Below are 11 crystals that contain indium. Their density and mean nearest-neighbour distance were calculated with PBEsol. The program was SIESTA. Note the difference between the columns. The mean atomic mass follows from the formula, not from the calculations.

| crystal | density (g/cm³) | mean nearest-neighbour distance (Å) | mean atomic mass (u) |
|---|---|---|---|
| In7Au4Sb (P-43m) | 9.87 | 2.85 | 142.8 |
| InSb (CsCl type) | 7.37 | 3.26 | 118.3 |
| In4SbAs3 (Cm) | 5.56 | 2.67 | 100.7 |
| AlInTe2 (R-3m) | 5.90 | 2.95 | 99.3 |
| Al2In2Sb3As (Imm2) | 6.10 | 2.76 | 90.5 |
| NaIn2 (P6_3/mmc) | 5.36 | 3.05 | 84.2 |
| In2HgS4 (spinel) | 5.66 | 2.58 | 79.8 |
| InCu5 (R32) | 9.25 | 2.58 | 72.1 |
| ZnInCdCuS4 (I-4) | 4.66 | 2.35 | 60.5 |
| Ga2In3N5 (C2/m) | 7.95 | 2.16 | 55.4 |
| Li5In3O4 (Pm) | 4.31 | 1.93 | 36.9 |

Crystals with a higher mean atomic mass mostly have a larger mean nearest-neighbour distance as well. Compare In4SbAs3 with NaIn2. In4SbAs3 has a mean atomic mass of 100.7 u, NaIn2 one of 84.2 u. Still, In4SbAs3 has a smaller mean nearest-neighbour distance, with 2.67 Å against 3.05 Å. InSb has the largest mean nearest-neighbour distance, with 3.26 Å. Li5In3O4 has the smallest, with 1.93 Å.